**Data on band gap, ionisation energy and mean nearest-neighbour distance for films that contain yttrium**

Calculations with r2SCAN in the unnamed plane-wave code gave the band gap, ionisation energy and mean nearest-neighbour distance shown here for 13 films that contain yttrium.

| crystal | crystal structure | film | band gap (eV) | ionisation energy (eV) | mean nearest-neighbour distance (Å) |
|---|---|---|---|---|---|
| Y2ZnNiO6(11-20) | R-3 | 5.4 Å | 0.7 | 6.4 | 1.9350 |
| Lu2YN3(010) | Immm | 9.6 Å | 0.5 | 3.2 | 2.3078 |
| Y2GaInN4(11-20) | R-3m | 6.7 Å | 1.0 | 3.6 | 2.1009 |
| RbKY2F8(11-20) | – | 8 Å, Rb at the surface | 7.2 | 7.9 | 2.2627 |
| Y2Sc3In5N10(010) | – | 8 Å, Y at the surface | 0.2 | 3.6 | 2.2148 |
| BaY2NiO5(100) | Immm | 3.7 Å | 2.2 | 4.0 | 2.1683 |
| Y10S2O13(100) | – | 11 Å, S at the surface | 2.7 | 5.6 | 2.2395 |
| YVO4(101) | I4_1/a | 9.1 Å | 3.4 | 6.3 | 1.7977 |
| LaYO3(10-10) | R32 | 3.5 Å | 3.7 | 5.1 | 2.1731 |
| KYS2(11-20) | R-3m | 10.1 Å | 2.4 | 4.6 | 2.7880 |
| Y2ScInN4(100) | I-4m2 | 9.6 Å | 1.6 | 3.7 | 2.2651 |
| YSc3InN5(110) | I4mm | 9.2 Å | 1.1 | 3.6 | 2.2171 |
| YSc4N5(100) | C2/m | 18.8 Å | 0.5 | 3.9 | 2.1680 |

The band gap is largest for RbKY2F8(11-20) (7.2 eV) and smallest for Y2Sc3In5N10(010) (0.2 eV). Crystals with a higher ionisation energy tend to have a larger band gap. The tendency does not hold in every case. Compare Y2ZnNiO6(11-20) and BaY2NiO5(100): the former has the higher ionisation energy (6.4 eV against 4.0 eV), but its band gap is smaller (0.7 eV against 2.2 eV).